## The densities of states near the Fermi level of crystals that contain phosphorus compared

Here we look at 10 crystals that contain phosphorus. Their densities of states near the Fermi level, given in the table, come from calculations with r2SCAN carried out in VASP. Before these calculations, the structures were relaxed with LDA, a different method. Unlike the other columns, the mean atomic mass needs no calculation of this kind, since it follows from the formula.

| crystal | structure | DOS within 0.2 eV of the Fermi level (states/eV per atom) | mean atomic mass (u) |
|---|---|---|---|
| Hf2PC | R-3m | 0.27 | 99.99 |
| TaWMoP3 | P3m1 | 0.42 | 92.28 |
| TaNbWP3 | P3m1 | 0.34 | 91.77 |
| TaCrWP3 | P3m1 | 0.53 | 84.95 |
| Ru2PS | Pmm2 | 0.55 | 66.29 |
| GaSbP2 | P3m1 | 0.35 | 63.36 |
| CdSiP2 | P3m1 | 0.30 | 50.61 |
| MnP | Pnma | 0.98 | 42.96 |
| V6PN2 | P312 | 0.59 | 40.52 |
| KSc3VP4 | P-43m | 0.84 | 38.76 |

The mean atomic mass and the density of states near the Fermi level tend to move in opposite directions: where the mean atomic mass is higher, the density of states near the Fermi level is usually lower. One exception is TaWMoP3 compared with CdSiP2. Its mean atomic mass of 92.28 u exceeds the 50.61 u of CdSiP2, while its density of states near the Fermi level of 0.42 states/eV per atom is higher than the 0.30 states/eV per atom of CdSiP2.